Using MS2 as implemented in GPAW, we computed the lattice parameter a and maximum zone-centre phonon frequency without LO shift of 14 crystals with the rock-salt structure. The table below summarizes these values. Unlike the other columns, the mean atomic mass comes from the formula rather than from the calculations.

```
crystal  mean atomic mass (u)   a (Å)  max. phonon at Γ, no LO shift (cm⁻¹)
KH                         20  5.6287                                485.59
TaSi                      105  5.1131                                371.23
PbS                       120  5.9373                                 61.04
TaP                       106  5.0329                                273.62
AgI                       117  6.0547                                 63.69
AgBr                       94  5.7633                                 83.21
RbBr                       83  6.9338                                 86.10
NaCl                       29  5.5854                                174.50
RbH                        43  6.0106                                436.76
RbCl                       60  6.6045                                116.51
HfN                        96  4.5088                                516.92
MgO                        20  4.2120                                398.64
TaC                        96  4.4475                                569.91
TlCl                      120  6.3914                                 74.18
```

The values of the maximum zone-centre phonon frequency without LO shift span from 61.04 cm⁻¹, found for PbS, to 569.91 cm⁻¹, found for TaC. Crystals with a higher maximum zone-centre phonon frequency without LO shift tend to have a smaller lattice parameter a. Compare RbBr with PbS. The maximum zone-centre phonon frequency without LO shift is higher for RbBr (86.10 cm⁻¹ against 61.04 cm⁻¹), but the lattice parameter a of RbBr is larger (6.9338 Å against 5.9373 Å).